# Crystals of space group P2_1/m and their computed shear modulus, formation energy, minimum optical phonon frequency and Debye temperature

We calculated shear modulus, formation energy, minimum optical phonon frequency and Debye temperature for 11 crystals of space group P2_1/m. The method was PET-OMat-S, and the program was UPET.

```
crystal	shear modulus (GPa)	formation energy (eV/atom)	min. optical phonon at Γ (cm⁻¹)	elastic Debye temperature (K)
ZrHfRuN3	115	-1.1084	-44.8	501
NaGeI3	2	-0.7802	17.9	73
CoPtB2	60	-0.0972	65.3	355
Ir2SiGe	75	-0.5062	80.1	322
RuRe3	143	0.0588	80.8	377
SiGeSnN4	70	-0.2762	91.1	532
AgMo	54	0.3977	93.9	302
VMoGe4	90	-0.1256	96.0	451
TiIrSi2	53	-0.6142	98.9	343
ZrHfSiGe	72	-0.7975	102.4	367
HfNbSiGe	72	-0.5862	105.5	364
```

SiGeSnN4 has the highest Debye temperature in the table, at 532 K. NaGeI3 has the lowest, at 73 K. Where the shear modulus is higher, the Debye temperature is usually higher too. One exception involves Ir2SiGe and SiGeSnN4. Of the two, Ir2SiGe has the higher shear modulus, 75 GPa to 70 GPa. Its Debye temperature, at 322 K, is lower than the 532 K of SiGeSnN4. Imaginary phonon frequencies appear in the table with a negative sign. Where they occur, the structure is not stable in its present form.